Overview of the calculated band gap and effective electron mass of crystals that contain selenium

Listed below are the band gap and effective electron mass of 7 crystals that contain selenium, as calculated with LDA using CP2K. Structural relaxation was carried out with HSE06 before the calculations reported here. The column for the mean atomic mass contains no calculated results, since this quantity is determined by the formula.

```
crystal       structure  band gap (eV)  electron mass (mₑ)  mean atomic mass (u)
Zn4CdTeSe4         Imm2          0.414                 0.1                 81.74
ZnSe        zinc blende          0.969                 0.1                 72.18
Mg2CdSeS2        Cmc2_1          1.999                 0.2                 50.69
YBi3Se2O4          Amm2          1.135                 0.3                 93.78
Bi2SeO6            Ccce          2.006                 0.4                 65.88
YBiSeO2            Cmcm          1.278                 0.5                 81.77
Y3BiSe2O4          Amm2          1.531                 0.9                 69.76
```

Where the band gap is larger, the mean atomic mass is mostly lower. An exception to this trend is YBi3Se2O4: its band gap is larger than that of Zn4CdTeSe4 (1.135 eV vs 0.414 eV), yet its mean atomic mass is higher (93.78 u vs 81.74 u).

The tendency is also not followed by YBiSeO2 and ZnSe. A larger band gap is computed for YBiSeO2 (1.278 eV) than for ZnSe (0.969 eV), whereas the mean atomic mass of YBiSeO2, 81.77 u, is higher than that of ZnSe, 72.18 u. The band gap ranges from 0.414 eV for Zn4CdTeSe4 to 2.006 eV for Bi2SeO6.